**Results for crystals of space group P-6m2, maximum atomic spin moment, volume per atom and density**

The table below gives the maximum atomic spin moment, volume per atom and density of 15 crystals of space group P-6m2, all calculated with PBE in GPAW 26.7.0.

```
crystal     max. spin moment of an atom (μB)  volume per atom (Å³)  density (g/cm³)
CaMg4Mn                                  3.9                24.483              2.2
Mn2TeS                                   3.8                19.524              5.7
Mn2SbAs                                  2.9                17.990              7.1
Fe3GeS4O                                 3.2                17.179              4.1
Fe3W3Sn2                                 2.3                16.028             12.4
Co2PdPtGe2                               1.3                13.992             11.2
Co2PdIrGe2                               1.2                13.692             11.4
Co2PdRuGe2                               1.0                13.459              9.7
Co3Ir                                    1.8                12.152             12.6
Co5Pd                                    1.8                11.807              9.4
Co6WMo                                   0.4                11.572             11.4
VMnAlC                                   1.3                11.525              5.2
Co6RuW                                   0.8                11.512             11.5
FeCo2                                    2.4                11.251              8.5
MnBC                                     3.3                 8.239              5.2
```

The density is highest for Co3Ir (12.6 g/cm³) and lowest for CaMg4Mn (2.2 g/cm³). Crystals with a higher density mostly have a smaller maximum atomic spin moment, though not without exceptions.

Fe3W3Sn2 and Co2PdRuGe2 go against this. The density of Fe3W3Sn2 is higher (12.4 g/cm³ against 9.7 g/cm³), but its maximum atomic spin moment is larger (2.3 μB against 1.0 μB). The 5 crystals that contain manganese have a mean density of 5.1 g/cm³. For the others the mean is 10.2 g/cm³.

PBE usually gives volumes slightly larger than measured, and so densities slightly too low.